The table below gives the band gaps of 10 crystals of four elements, calculated with G0W0@PBE in VASP 6.6.1. The crystal structures were relaxed beforehand with PBEsol, a different method from the one used for the values here. Of the quantities tabulated, only the mean atomic mass is obtained from the formula rather than calculated.

| crystal | structure | band gap (eV) | mean atomic mass (u) |
|---|---|---|---|
| RbKAl2F8 | Cmmm | 11.4 | 28 |
| MgScGaC2 | P-4m2 | 0.9 | 33 |
| Ca2ZrTiO6 | Amm2 | 4.7 | 32 |
| KTi2BiO6 | P4/mmm | 3.1 | 44 |
| Rb2KNaS6 | Cm | 3.0 | 43 |
| SrZnNF | P4/nmm | 2.3 | 47 |
| HfTiPb2S6 | Amm2 | 1.4 | 83 |
| MgSiSbN | P3m1 | 0.8 | 47 |
| Mg2VBO6 | R3 | 5.2 | 21 |
| YAl2GaN4 | P3m1 | 2.9 | 34 |

The largest band gap in the table belongs to RbKAl2F8 (11.4 eV). The smallest band gap belongs to MgSiSbN (0.8 eV). The mean atomic mass and the band gap broadly move in opposite directions: entries whose mean atomic mass is higher mostly have a band gap that is smaller. An exception is KTi2BiO6 compared with MgScGaC2: although the mean atomic mass of KTi2BiO6 is higher (44 u against 33 u), its band gap is larger (3.1 eV against 0.9 eV).